Calculated surface energy and band gap of films that contain oxygen

Listed below are 15 films that contain oxygen together with their surface energy and band gap. These values were obtained from PBEsol calculations in GPAW.

```
crystal	crystal structure	film	surface energy (J/m²)	band gap (eV)
Hf2TiC2O(110)	I4/mmm	4.5 Å	1.711	0.00
Al2O3(11-20)	R3m	9.0 Å	1.636	3.35
NbNO(001)	P2_1/c	10.2 Å	1.633	1.56
YAlO3(100)	Pnma	5.3 Å	1.544	3.28
NbWO4(010)	Cmmm	7.0 Å	1.149	0.00
ScTaO4(110)	I4_1md	9.5 Å	1.121	3.67
LaLuCO(11-20)	R3m	3.6 Å	1.120	0.39
YMnO3(100)	Pnma	5.6 Å	1.062	1.03
CaTiO3(100)	Pnma	5.4 Å	1.034	3.08
ZrTiO4(001)	I4_1/a	5.2 Å	1.022	3.23
KLaTiO4(100)	P4/nmm	5.7 Å	0.951	2.36
ZnSnO3(001)	C2/m	22.6 Å	0.940	1.70
MgSnO2(010)	P2_1/m	5.3 Å	0.877	1.46
NbVO4(010)	Pmma	7.8 Å	0.639	0.00
Bi2O3(010)	P2_1/c	12.1 Å	0.333	2.09
```

Comparing band gap with surface energy across the table does not reveal a consistent trend.